Results: electron affinity and minimum direct gap for films that contain oxygen

I ran RPBE calculations in GPAW for 20 films that contain oxygen and collected their electron affinity and minimum direct gap in the table below. The geometries come from an earlier relaxation with PBEsol.

```
crystal,crystal structure,film,electron affinity (eV),minimum direct gap (eV)
HfO2(100),P4_2/nmc,8.9 Å,1.66,3.3
ZrO2(001),P4_2/mnm,9.7 Å,2.00,3.9
Li2GeO3(100),Cmc2_1,4.8 Å,2.13,3.8
SiO2(100),Pna2_1,5.1 Å,2.50,5.8
ZrSO(001),P2_13,11.4 Å,2.78,1.9
MgWO4(110),I4_1/amd,9.5 Å,3.11,4.0
HfTiO4(010),P2_12_12,10.1 Å,3.80,2.8
TiO2(001),–,"9 Å, O at the surface",3.85,2.7
LiTaO3(11-20),R3c,7.7 Å,3.87,3.0
MgCd2O3(11-20),P3m1,5.1 Å,4.08,1.3
MgTa2O6(001),P4_2/mnm,18.4 Å,4.50,2.8
TaNO(100),C2/m,12.4 Å,4.66,2.3
Ta2O5(010),Pmmn,19.5 Å,4.68,1.7
Ga2O3(100),C2/m,6.0 Å,4.74,2.3
Ti2SeO3(001),–,"9 Å, Se at the surface",4.89,1.8
GeO2(001),Pbcn,9.6 Å,4.96,2.5
Ti2SO3(001),–,"9 Å, S at the surface",5.11,2.1
AgIO4(100),I-42m,10.4 Å,5.96,0.7
SnO2(10-10),P3_121,10.6 Å,5.99,1.3
TiGeO4(010),Cmmm,12.9 Å,6.17,1.4
```

I get the largest minimum direct gap for SiO2(100), at 5.8 eV, and the smallest minimum direct gap for AgIO4(100), at 0.7 eV. As a rule in this table, a larger electron affinity goes together with a smaller minimum direct gap. An exception is MgTa2O6(001): its electron affinity is larger than that of ZrSO(001) (4.50 eV against 2.78 eV), yet its minimum direct gap is larger (2.8 eV against 1.9 eV).